The surface energy, work function and density of states near the Fermi level of films with (010) faces

This table gives 10 films with (010) faces and their surface energy, work function and density of states near the Fermi level. All values come from PBEsol calculations run in VASP.

```
crystal	crystal structure	film	surface energy (J/m²)	work function (eV)	DOS within 0.2 eV of the Fermi level (states/eV per atom)
MgIn2Sb(010)	Cm	4.1 Å	0.51	4.344	0.51
NiP(010)	Pbca	10.3 Å	1.09	5.133	0.49
Al3Ni2Cu(010)	Cmmm	12.3 Å	1.72	4.671	0.36
Ni2SiGe(010)	P2_1/m	10.1 Å	1.89	4.774	0.39
Ni3Pd2PtSi3(010)	Amm2	15.7 Å	2.00	4.832	0.30
Ti2AlSi3(010)	Amm2	3.6 Å	2.26	4.501	1.01
Co4SiGe(010)	P2_1/m	7.4 Å	2.41	4.904	1.05
Al6CoNiRu4(010)	Cmmm	18.5 Å	2.47	4.873	0.64
Sc3CoC4(010)	Immm	8.6 Å	2.65	4.103	0.71
NbMo2(010)	Fmmm	4.5 Å	2.82	4.530	1.05
```

Most crystals with a higher surface energy also show a higher density of states near the Fermi level. Ni3Pd2PtSi3(010) and MgIn2Sb(010) are an exception. Ni3Pd2PtSi3(010) has the higher surface energy (2.00 J/m² against 0.51 J/m²). Yet its density of states near the Fermi level is lower, at 0.30 states/eV per atom against 0.51 states/eV per atom. The surface energy of NbMo2(010) is 2.82 J/m². This is the highest value in the table. The surface energy of MgIn2Sb(010) is the lowest, at 0.51 J/m².